### Films with (10-10) faces: work function and density of states near the Fermi level

The table lists the work function and density of states near the Fermi level of 6 films with (10-10) faces, calculated with PBEsol in VASP 6.6.1. All structures used here had first been relaxed with LDA.

\begin{tabular}{lrrrr}
\hline
crystal & crystal structure & film & work function (eV) & DOS within 0.2 eV of the Fermi level (states/eV per atom) \\
\hline
NiPd(10-10) & R-3m & 6.1 Å & 5.056 & 1.611 \\
Ru(10-10) & hcp & 4.6 Å & 4.966 & 1.413 \\
GeSn(10-10) & NiAs type & 10.1 Å & 4.064 & 0.435 \\
TiS(10-10) & NiAs type & 13.8 Å & 4.013 & 0.854 \\
ScRuGe(10-10) & P-62m & 17.8 Å & 4.006 & 0.493 \\
ZrN(10-10) & NiAs type & 10.9 Å & 3.415 & 0.393 \\
\hline
\end{tabular}

Crystals with a higher density of states near the Fermi level mostly have a larger work function as well. Compared with GeSn(10-10), TiS(10-10) has a higher density of states near the Fermi level (0.854 states/eV per atom against 0.435 states/eV per atom) but a smaller work function (4.013 eV against 4.064 eV), which runs against the trend. The work function ranges from 3.415 eV for ZrN(10-10) to 5.056 eV for NiPd(10-10).